## Selected crystals that contain carbon and their calculated density and mean nearest-neighbour distance

This table gives calculated values of the density and mean nearest-neighbour distance for 14 crystals that contain carbon. The calculations used PET-OMAD-S and were carried out in UPET. The mean atomic mass requires no calculation of the crystal, since it is fixed by the chemical formula.

| crystal | structure | density (g/cm³) | mean atomic mass (u) | mean nearest-neighbour distance (Å) |
|---|---|---|---|---|
| Hf3CN | R3m | 13.25 | 112.3 | 2.24 |
| Si2GeSnPbC3 | Cm | 6.46 | 61.3 | 2.06 |
| Ti4Ge3C | Pm | 5.30 | 52.7 | 2.19 |
| Nb5CN4 | R-3m | 8.32 | 53.3 | 2.18 |
| Nb2CN | R-3m | 8.12 | 53.0 | 2.19 |
| Hf2TaNbC4 | Imm2 | 12.21 | 84.9 | 2.24 |
| TiNb2CN2 | Imm2 | 7.33 | 45.6 | 2.14 |
| Si3Ge4Sn2C | Imm2 | 4.90 | 62.4 | 2.35 |
| BeGeTeC | I2_12_12_1 | 5.54 | 55.3 | 2.07 |
| ZrHf2CN2 | Imm2 | 11.45 | 81.4 | 2.25 |
| Ge5C7 | Pmm2 | 5.71 | 37.3 | 1.85 |
| Si6Ge3PbC4 | R3m | 5.17 | 45.8 | 2.10 |
| ZrSiC2 | P3m1 | 4.51 | 35.8 | 1.99 |
| ZrTa3C4 | Pm-3m | 12.54 | 85.3 | 2.24 |

The values of the mean nearest-neighbour distance span the interval between 1.85 Å, found for Ge5C7, and 2.35 Å, found for Si3Ge4Sn2C. A higher mean atomic mass is, for the most part, accompanied by a larger mean nearest-neighbour distance. One deviation concerns Si2GeSnPbC3 and Ti4Ge3C. The mean atomic mass is higher for Si2GeSnPbC3, at 61.3 u against 52.7 u, but the mean nearest-neighbour distance of Si2GeSnPbC3, 2.06 Å, is smaller than that of Ti4Ge3C, 2.19 Å. A further exception is found for Hf3CN and Si3Ge4Sn2C: Hf3CN has the higher mean atomic mass of the two (112.3 u against 62.4 u), yet its mean nearest-neighbour distance of 2.24 Å is smaller than that of Si3Ge4Sn2C (2.35 Å).